**Computed density of states near the Fermi level and longitudinal speed of sound for crystals that contain oxygen**

I ran PBEsol calculations in GPAW for 8 crystals that contain oxygen, and the table below gives the density of states near the Fermi level and longitudinal speed of sound that came out of them.

| crystal | structure | DOS within 0.2 eV of the Fermi level (states/eV per atom) | longitudinal speed of sound (km/s) |
|---|---|---|---|
| SrNbO3 | cubic perovskite | 0.2 | 7.193 |
| LaO | rock salt | 0.5 | 5.501 |
| SrPt2O6 | P-31m | 1.1 | 4.382 |
| CdCuO2 | P4/mmm | 0.6 | 5.282 |
| AlInO3 | cubic perovskite | 0.3 | 7.053 |
| CuO | P4_2/mmc | 0.6 | 5.634 |
| CuO | rock salt | 0.7 | 6.102 |
| OsO3 | ReO3 type | 0.4 | 7.377 |

No crystal in the table has a longitudinal speed of sound above that of OsO3, which is 7.377 km/s, or below that of SrPt2O6, which is 4.382 km/s. The longitudinal speed of sound and the density of states near the Fermi level broadly run against each other here, so that a higher longitudinal speed of sound usually comes with a lower density of states near the Fermi level. CuO (rock salt) and LaO go against the trend. With a longitudinal speed of sound of 6.102 km/s, CuO (rock salt) lies above LaO at 5.501 km/s, while its density of states near the Fermi level is higher, at 0.7 states/eV per atom against 0.5 states/eV per atom.